Using GPAW 26.7.0 at the revPBE level, the density and lattice parameter a were worked out for 7 crystals of space group P3m1 that contain arsenic, as the table shows. Unlike the other columns, the mean atomic mass required no calculation beyond the formula.

| crystal | mean atomic mass (u) | density (g/cm³) | a (Å) |
|---|---|---|---|
| B2SbAs | 54.58 | 5.6 | 3.57 |
| Ga5InAsP5 | 57.77 | 4.2 | 4.02 |
| Ga3As2P | 65.00 | 4.6 | 4.04 |
| GaAlAs2 | 61.64 | 4.2 | 4.08 |
| Ga3AlAs4 | 66.98 | 4.6 | 4.09 |
| Al2InAs3 | 65.59 | 4.2 | 4.18 |
| Al2SbAs | 62.66 | 3.8 | 4.24 |

At one end of the range was Al2SbAs, with a lattice parameter a of 4.24 Å. At the other was B2SbAs, with 3.57 Å. Broadly, the crystals with the larger lattice parameters a were also those with the higher mean atomic masses.

Not every pair followed this tendency. Al2SbAs had the larger lattice parameter a (4.24 Å against 4.09 Å for Ga3AlAs4), yet its mean atomic mass was lower: 62.66 u against 66.98 u. The 4 crystals that contain aluminium had a mean lattice parameter a of 4.15 Å, the rest one of 3.88 Å.